For 9 crystals of three elements, the minimum direct gaps were calculated with optB86b-vdW. The calculations were run in VASP, and the results are collected in the table below. The geometries used here come from an earlier relaxation with HSE06. The mean atomic mass requires no calculation of the crystal. It is fixed by the composition.

| crystal | minimum direct gap (eV) | mean atomic mass (u) |
|---|---|---|
| LuSbO4 (I4_1/a) | 2.51 | 60.12 |
| YScO3 (Pmn2_1) | 2.31 | 36.37 |
| TaGaO4 (P2/c) | 3.75 | 52.44 |
| Ca2PtO4 (Pbam) | 1.44 | 48.46 |
| LuBiO4 (I4_1/a) | 1.01 | 74.66 |
| PbZrO3 (Imma) | 2.29 | 69.28 |
| AlAgTe2 (I-42d) | 1.14 | 97.51 |
| Ag2GeS3 (Cmc2_1) | 0.79 | 64.09 |
| HC2N3 (Cmc2_1) | 4.88 | 11.18 |

The minimum direct gap ranges from 0.79 eV for Ag2GeS3 to 4.88 eV for HC2N3. Crystals with a higher mean atomic mass tend to have a smaller minimum direct gap. The tendency does not hold for LuSbO4 and Ca2PtO4: LuSbO4 has the higher mean atomic mass, 60.12 u against 48.46 u, but a larger minimum direct gap, 2.51 eV against 1.44 eV.